### Table of electronic permittivity and formation energy for crystals that contain chlorine

Here we list electronic permittivity and formation energy for 18 crystals that contain chlorine. The calculations used PBEsol and were run in the unnamed plane-wave code.

```
crystal      structure  electronic relative permittivity  formation energy (eV/atom)
Cs2PtCl3F3        Fmm2                             2.789                       -1.75
Tl2ICl            Amm2                             6.483                       -0.82
Cs2PtCl6         Fm-3m                             3.238                       -1.36
Na4AgBr2Cl3       Immm                             3.153                       -1.49
Cs2ZrCl6         Fm-3m                             3.056                       -2.09
Ca4BrClF6           Pm                             2.621                       -3.51
Cs2PtCl4        P4/mmm                             2.733                       -1.43
Cs2Sn2Br5Cl     Pmc2_1                             4.196                       -1.37
NaCl         rock salt                             2.566                       -1.85
Sr2ClF3            R3m                             2.446                       -3.56
Ba2Cl3F         Pmc2_1                             3.265                       -2.95
Cu5BrCl4        I4/mmm                             7.568                       -0.24
Ag5PS4Cl2         Amm2                             7.000                       -0.30
Cd3Br3ClF2        Fmm2                             3.277                       -1.26
Li4AgBr2Cl3       Immm                             3.673                       -1.49
Au2BrCl         I4_1md                             5.729                       -0.16
NaAgCl2           Pmmm                             3.756                       -1.13
AuCl          I4_1/amd                             5.649                       -0.19
```

Au2BrCl has the highest formation energy in the table, -0.16 eV/atom. Sr2ClF3 has the lowest formation energy, -3.56 eV/atom. In most cases, the formation energy is higher where the electronic permittivity is higher. This is a tendency, not a rule.

Ba2Cl3F is an exception. Its electronic permittivity is higher than that of Cs2PtCl4 (3.265 against 2.733). Yet its formation energy is lower: -2.95 eV/atom against -1.43 eV/atom. Li4AgBr2Cl3 and Cs2PtCl6 also break the trend. Electronic permittivity: 3.673 for Li4AgBr2Cl3, 3.238 for Cs2PtCl6. Formation energy: -1.49 eV/atom for Li4AgBr2Cl3, -1.36 eV/atom for Cs2PtCl6. So Li4AgBr2Cl3 has the higher electronic permittivity but the lower formation energy. The 5 crystals that contain fluorine have a mean formation energy of -2.61 eV/atom. The others have a mean of -1.07 eV/atom. The electronic permittivity is almost equal for Ba2Cl3F and Cd3Br3ClF2, at 3.265 and 3.277. The formation energy is not: -2.95 eV/atom for Ba2Cl3F, -1.26 eV/atom for Cd3Br3ClF2.